### Density, mean nearest-neighbour distance and lattice parameter c of crystals of space group I4mm

The table below lists the density, mean nearest-neighbour distance and lattice parameter c of 7 crystals of space group I4mm, calculated with CHGNet 0.3.0+D3(BJ) in the chgnet package.

```
crystal     density (g/cm³)  mean nearest-neighbour distance (Å)    c (Å)
ZrHf3Si4S4              7.3                                2.581  15.9773
CsKMnF4                 3.9                                2.333  14.0920
RbKMnF4                 3.5                                2.283  13.6196
KMnTlF4                 5.2                                2.260  13.5083
KNaMnF4                 2.9                                2.172  12.6129
YScAlN3                 4.8                                2.048  13.3452
ScAlGaN3                5.2                                2.017  12.5001
```

At one end of the mean nearest-neighbour distance range stands ZrHf3Si4S4 with 2.581 Å. At the other end stands ScAlGaN3 with 2.017 Å. As a rule, though not without exception, a crystal with a larger lattice parameter c also has a larger mean nearest-neighbour distance. Compare YScAlN3 and KNaMnF4: the lattice parameter c is 13.3452 Å for YScAlN3 and 12.6129 Å for KNaMnF4, so YScAlN3 has the larger lattice parameter c. Its mean nearest-neighbour distance, however, is smaller: 2.048 Å against 2.172 Å.